Below are 11 crystals of four elements. For each, the elastic constant C11 and elastic constant C44 are given. The values come from PET-MAD-S 1.6 calculations in UPET.

| crystal | structure | C11 (GPa) | C44 (GPa) |
|---|---|---|---|
| RbSr2AsI2 | P-6m2 | 31.9 | 14 |
| TaWMoC2 | R3m | 413.3 | 152 |
| Cd4BiAsCl2 | P3m1 | 44.9 | 7 |
| TiTl2As2S6 | P-3 | 82.0 | 10 |
| NbPtIrRu | P4mm | 438.2 | 67 |
| CsYCdN2 | P-4m2 | 95.1 | 6 |
| TiTa2NbC4 | R3m | 439.8 | 202 |
| Zr2TaSiC4 | P3m1 | 276.8 | 57 |
| AuPdSnSb | P3m1 | 87.2 | 17 |
| Hf2WCN2 | P3m1 | 531.4 | 142 |
| GaBAsN | R3m | 303.6 | 71 |

TiTa2NbC4 has the highest elastic constant C44 in the table, 202 GPa. CsYCdN2 has the lowest elastic constant C44, 6 GPa. As a rule, the elastic constant C11 is higher where the elastic constant C44 is higher. The rule is not strict. Not every pair fits. For RbSr2AsI2 the elastic constant C44 is 14 GPa and the elastic constant C11 is 31.9 GPa. For CsYCdN2 they are 6 GPa and 95.1 GPa. The elastic constant C11 of RbSr2AsI2 is lower, although its elastic constant C44 is higher. For the 4 crystals that contain carbon, the elastic constant C44 averages 138 GPa. The remaining crystals average 27 GPa. Whether each crystal can be made remains open. Some appear only on paper.